Calculated band gap on the k-point mesh, formation energy and volume per atom for crystals of space group P2_13 that contain oxygen

The table lists the band gap on the k-point mesh, formation energy and volume per atom of 13 crystals of space group P2_13 that contain oxygen, calculated with PBE+U in VASP. A gap below 0.1 eV counts as zero.

```
crystal	gap on the k-point mesh (eV)	formation energy (eV/atom)	volume per atom (Å³)
NaCrSiO4	1.9	-2.520	15.6
NaCrAlO4	2.1	-2.466	16.1
CsMnBO3	2.9	-2.414	16.7
NaFeGeO4	3.4	-1.955	16.9
Na3CrO3	1.1	-1.739	17.4
TlFeSiO4	3.1	-2.215	18.2
KCrGeO4	1.9	-2.030	18.9
RbK2VO3	1.7	-1.874	24.1
Rb3CrO3	1.1	-1.694	25.2
CsRb2CrO3	1.3	-1.703	25.5
Cs2KCrO3	1.3	-1.703	26.5
Cs2RbFeO3	1.4	-1.487	27.6
Cs3CrO3	1.1	-1.700	29.1
```

The smallest volume per atom in the table is that of NaCrSiO4 (15.6 Å³), and the largest volume per atom is that of Cs3CrO3 (29.1 Å³). Across the table, formation energy and volume per atom tend to increase together: crystals with a higher formation energy mostly have a larger volume per atom. Comparing NaFeGeO4 with TlFeSiO4 gives a counterexample. The formation energy of NaFeGeO4 (−1.955 eV/atom) exceeds that of TlFeSiO4 (−2.215 eV/atom), while the volume per atom of NaFeGeO4 (16.9 Å³) is smaller than that of TlFeSiO4 (18.2 Å³). Averaged over the 4 crystals that contain sodium, the volume per atom is 16.5 Å³. For the remaining crystals, the mean is 23.5 Å³.